### The formation energy and mean nearest-neighbour distance of crystals of space group F-43m

None of the numbers below were measured. The formation energy and mean nearest-neighbour distance of these 7 crystals of space group F-43m were calculated with r2SCAN in GPAW 26.7.0. Unlike the other properties, the mean atomic mass needs no calculation beyond simple arithmetic, since it comes straight from the formula.

| crystal | mean atomic mass (u) | formation energy (eV/atom) | mean nearest-neighbour distance (Å) |
|---|---|---|---|
| KMg2Ga | 39.4 | 0.1982 | 3.226 |
| Au4PbBi | 200.7 | -0.0323 | 3.016 |
| Ca2LiGe | 39.9 | -0.1606 | 3.148 |
| Li2AgSb | 60.9 | -0.5019 | 2.869 |
| Li2GaPd | 47.5 | -0.5398 | 2.622 |
| HfInIrRu | 146.7 | -0.7160 | 2.787 |
| KNaNiF6 | 26.1 | -2.3958 | 2.000 |

- The formation energy generally follows the mean nearest-neighbour distance. Crystals with a larger mean nearest-neighbour distance mostly show a higher formation energy, even if not all of them do.
- The trend does not hold for Ca2LiGe and Au4PbBi. With 3.148 Å against 3.016 Å, Ca2LiGe is the one whose mean nearest-neighbour distance is larger, but its formation energy is lower (-0.1606 eV/atom against -0.0323 eV/atom).
- KMg2Ga has the largest mean nearest-neighbour distance in the table, at 3.226 Å, and KNaNiF6 the smallest, at 2.000 Å.